The table lists the defect formation energy and maximum gap near the Fermi level of 10 germanium vacancies, calculated with PBEsol in Quantum ESPRESSO.

```json
[
  {"crystal": "Ag2GeS3", "crystal structure": "Cmc2_1", "defect": "Ge vacancy, cell of 35 atoms", "defect formation energy (eV)": 2.3, "max. gap near the Fermi level (eV)": 0.38},
  {"crystal": "Li4GeO4", "crystal structure": "Cmcm", "defect": "Ge vacancy, cell of 35 atoms", "defect formation energy (eV)": 12.5, "max. gap near the Fermi level (eV)": 3.36},
  {"crystal": "GeTe", "crystal structure": "R3m", "defect": "Ge vacancy, cell of 31 atoms", "defect formation energy (eV)": 0.7, "max. gap near the Fermi level (eV)": 0.32},
  {"crystal": "Si2GeN4", "crystal structure": "P2_1/m", "defect": "Ge vacancy, cell of 27 atoms", "defect formation energy (eV)": 9.5, "max. gap near the Fermi level (eV)": 2.84},
  {"crystal": "Ge3Sn3N8", "crystal structure": "P-6", "defect": "Ge vacancy, cell of 27 atoms", "defect formation energy (eV)": 7.2, "max. gap near the Fermi level (eV)": 0.35},
  {"crystal": "SiGe3O8", "crystal structure": "P2", "defect": "Ge vacancy (site 2 of 3), cell of 23 atoms", "defect formation energy (eV)": 10.9, "max. gap near the Fermi level (eV)": 2.48},
  {"crystal": "GeC", "crystal structure": "P3m1", "defect": "Ge vacancy (site 4 of 5), cell of 29 atoms", "defect formation energy (eV)": 7.8, "max. gap near the Fermi level (eV)": 1.08},
  {"crystal": "Ge3N4", "crystal structure": "Fd-3m", "defect": "Ge vacancy (6-fold site), cell of 27 atoms", "defect formation energy (eV)": 7.8, "max. gap near the Fermi level (eV)": 1.56},
  {"crystal": "Si3Ge3N8", "crystal structure": "Pm", "defect": "Ge vacancy (site 1 of 3), cell of 27 atoms", "defect formation energy (eV)": 9.4, "max. gap near the Fermi level (eV)": 2.45},
  {"crystal": "Si2Ge3SnN8", "crystal structure": "Imm2", "defect": "Ge vacancy (6-fold site), cell of 27 atoms", "defect formation energy (eV)": 7.7, "max. gap near the Fermi level (eV)": 1.64}
]
```

Among the crystals listed, the Ge vacancy in Li4GeO4 has the largest maximum gap near the Fermi level (3.36 eV) and the Ge vacancy in GeTe the smallest (0.32 eV). A larger maximum gap near the Fermi level is, for the most part, accompanied by a higher defect formation energy. The tendency does not hold for the Ge vacancy in Si2Ge3SnN8 and the Ge vacancy in GeC. Although the Ge vacancy in Si2Ge3SnN8 has a larger maximum gap near the Fermi level (1.64 eV, against 1.08 eV for the Ge vacancy in GeC), its defect formation energy of 7.7 eV is lower than the 7.8 eV of the Ge vacancy in GeC. Separating the table into the 4 crystals that contain silicon and the rest gives mean values of maximum gap near the Fermi level of 2.35 eV and 1.18 eV, respectively.

Only neutral defects are treated here, and the energies assume exchange of atoms with the pure elements.